**Crystals that contain potassium and their calculated volume per atom, density, maximum zone-centre phonon frequency without LO shift and minimum optical phonon frequency**

Each row is one of 10 crystals that contain potassium, and the columns give the volume per atom, density, maximum zone-centre phonon frequency without LO shift and minimum optical phonon frequency. The numbers are calculated, using MACE-MPA-0 as implemented in MACE 0.3.16.

| crystal | structure | volume per atom (Å³) | density (g/cm³) | max. phonon at Γ, no LO shift (cm⁻¹) | min. optical phonon at Γ (cm⁻¹) |
|---|---|---|---|---|---|
| RbKAu2 | Heusler | 34.560 | 6.2 | 96 | 23.6 |
| KYHf2Te6 | Amm2 | 36.934 | 5.6 | 160 | -44.4 |
| KTi2BiSe6 | P4/mmm | 25.550 | 5.3 | 231 | -67.0 |
| KLaRu2S6 | P4/mmm | 20.695 | 4.6 | 499 | -45.8 |
| KYNb2O6 | P4/mmm | 13.242 | 5.1 | 633 | -124.5 |
| KPb2IO6 | Fm-3m | 16.032 | 7.0 | 717 | -227.8 |
| KScTaAlO6 | P4mm | 11.883 | 5.4 | 770 | -145.6 |
| KLaScHfO6 | F-43m | 14.111 | 5.9 | 780 | -228.6 |
| KScSn2O6 | P4/mmm | 13.146 | 5.3 | 789 | -268.9 |
| K2ZrNiO4 | F-43m | 22.072 | 2.7 | 909 | -180.5 |

Of all the crystals here, K2ZrNiO4 has the highest maximum zone-centre phonon frequency without LO shift, at 909 cm⁻¹, and RbKAu2 has the lowest, at 96 cm⁻¹. If you sort by minimum optical phonon frequency, the maximum zone-centre phonon frequency without LO shift tends to drop as you go along. It is a tendency, not a strict rule.

One pair that breaks the pattern is K2ZrNiO4 and KLaScHfO6. The minimum optical phonon frequency of K2ZrNiO4 is -180.5 cm⁻¹ and that of KLaScHfO6 is -228.6 cm⁻¹, yet the maximum zone-centre phonon frequency without LO shift of K2ZrNiO4, 909 cm⁻¹, is higher than the 780 cm⁻¹ of KLaScHfO6. For the 6 crystals that contain oxygen, the maximum zone-centre phonon frequency without LO shift averages 766 cm⁻¹, compared with 246 cm⁻¹ for the remaining ones. The negative numbers in the frequency column aren't really negative. They stand for imaginary frequencies, and an imaginary frequency tells you the structure is not stable as it is built here. Whether all of these crystals can be made is not something these calculations show. Some exist only on paper.